## Mean nearest-neighbour distance, Young's modulus and bulk modulus of crystals of space group Pm that contain phosphorus

Using SevenNet, I obtained the mean nearest-neighbour distance, Young's modulus and bulk modulus of 16 crystals of space group Pm that contain phosphorus at the SevenNet-0 level. These calculated values are listed in the table. I obtained the mean atomic mass from the chemical formula alone, not from the calculations. Whether all of these crystals can be prepared is not addressed by calculations of this type, and several of them have so far been proposed only on paper.

\begin{tabular}{lrrrr}
\hline
crystal & mean nearest-neighbour distance (Å) & Young's modulus (GPa) & mean atomic mass (u) & bulk modulus (GPa) \\
\hline
In4Sb2AsP & 2.676 & 32.15 & 101.1 & 38 \\
TaNbAsP & 2.548 & 164.13 & 94.9 & 171 \\
In6Sb2AsP3 & 2.638 & 41.49 & 91.7 & 42 \\
Ga3In3Sb3AsP2 & 2.535 & 45.46 & 88.0 & 44 \\
In8As5P3 & 2.610 & 52.88 & 86.6 & 47 \\
Ga8Sb3As2P3 & 2.454 & 55.65 & 72.9 & 53 \\
Ga6Sb2AsP3 & 2.433 & 59.20 & 69.1 & 56 \\
AlGaIn2As2P2 & 2.472 & 66.01 & 67.3 & 59 \\
AlIn5P6 & 2.510 & 74.00 & 65.6 & 59 \\
AlGaSbP & 2.468 & 58.34 & 62.4 & 60 \\
Mn3Co4WP4 & 2.249 & 124.31 & 59.0 & 151 \\
AlGa2As2P & 2.427 & 80.28 & 57.9 & 68 \\
Al3GaSbAs2P & 2.456 & 72.07 & 56.7 & 65 \\
Cs2PNO6 & 1.716 & 11.95 & 40.7 & 14 \\
B6Sb2AsP3 & 2.040 & 130.47 & 39.7 & 127 \\
Al3BAs2P2 & 2.230 & 90.67 & 37.9 & 82 \\
\hline
\end{tabular}

I find the largest mean nearest-neighbour distance for In4Sb2AsP (2.676 Å) and the smallest mean nearest-neighbour distance for Cs2PNO6 (1.716 Å). Crystals with a higher mean atomic mass tend to have a larger mean nearest-neighbour distance as well, although the trend is not strict. This does not hold for Ga8Sb3As2P3 and AlIn5P6. Although Ga8Sb3As2P3 has the higher mean atomic mass (72.9 u against 65.6 u), its mean nearest-neighbour distance (2.454 Å) is smaller than that of AlIn5P6 (2.510 Å). I also find the opposite behaviour for Ga6Sb2AsP3 and AlGaSbP, where the higher mean atomic mass belongs to Ga6Sb2AsP3 (69.1 u, compared with 62.4 u for AlGaSbP) but the mean nearest-neighbour distance of Ga6Sb2AsP3, 2.433 Å, is smaller than the 2.468 Å obtained for AlGaSbP.